For 6 crystals that contain manganese, the band gap and maximum atomic spin moment were calculated with rSCAN using Quantum ESPRESSO. The results are tabulated below. The calculations started from structures already relaxed with rev-vdW-DF2. The column for mean atomic mass came from the chemical formula alone, not from any calculation.

| crystal | structure | band gap (eV) | max. spin moment of an atom (μB) | mean atomic mass (u) |
|---|---|---|---|---|
| MnPO3 | C2/m | 3.4 | 4.25 | 26.78 |
| MnPS3 | C2/m | 1.9 | 4.35 | 36.42 |
| MnNiP2S6 | C2 | 1.0 | 4.30 | 36.79 |
| MnCl2 | CdI2 type | 3.2 | 4.48 | 41.95 |
| MnCl2 | R-3m | 3.2 | 4.48 | 41.95 |
| MnCl2 | fluorite | 3.1 | 4.62 | 41.95 |

At the top of the range for maximum atomic spin moment stood MnCl2 (fluorite) with 4.62 μB, and at the bottom stood MnPO3 with 4.25 μB. In most cases, a crystal with a higher mean atomic mass also showed a larger maximum atomic spin moment. One case ran the other way: MnNiP2S6, with the higher mean atomic mass (36.79 u against 36.42 u for MnPS3), had a maximum atomic spin moment of 4.30 μB, smaller than the 4.35 μB of MnPS3. Averaged over the 3 crystals that contain chlorine, the maximum atomic spin moment was 4.53 μB, against 4.30 μB for the rest.